r2SCAN calculations performed in the unnamed code provide the gap between filled and empty levels and change in volume per atom of the 8 copper-doped crystals that contain oxygen collected here.

<table>
<tr><th>crystal</th><th>crystal structure</th><th>defect</th><th>gap between filled and empty levels (eV)</th><th>change in volume (%)</th></tr>
<tr><td>AlAgO2</td><td>P6_3/mmc</td><td>Cu-doped, cell of 32 atoms</td><td>1.624</td><td>-1.3</td></tr>
<tr><td>LiNbO3</td><td>R3c</td><td>Cu-doped, cell of 40 atoms</td><td>1.623</td><td>0.8</td></tr>
<tr><td>HfTiPb2O6</td><td>I4mm</td><td>Cu-doped, cell of 40 atoms</td><td>1.497</td><td>-0.2</td></tr>
<tr><td>MgBe3O4</td><td>I-42m</td><td>Cu-doped, cell of 64 atoms</td><td>0.826</td><td>-0.1</td></tr>
<tr><td>MgWO4</td><td>P2/c</td><td>Cu-doped, cell of 24 atoms</td><td>0.520</td><td>-0.2</td></tr>
<tr><td>HfSiO4</td><td>I4_1/amd</td><td>Cu-doped, cell of 48 atoms</td><td>0.000</td><td>-0.4</td></tr>
<tr><td>GeO2</td><td>Pbcn</td><td>Cu-doped, cell of 24 atoms</td><td>0.000</td><td>0.6</td></tr>
<tr><td>WO3</td><td>P6/mmm</td><td>Cu-doped, cell of 24 atoms</td><td>0.000</td><td>-1.2</td></tr>
</table>

The change in volume per atom shows no systematic dependence on the gap between filled and empty levels for these crystals. For Cu-doped AlAgO2 and Cu-doped LiNbO3, the gap between filled and empty levels is almost the same (1.624 eV versus 1.623 eV), whereas the change in volume per atom differs clearly (-1.3 % versus 0.8 %).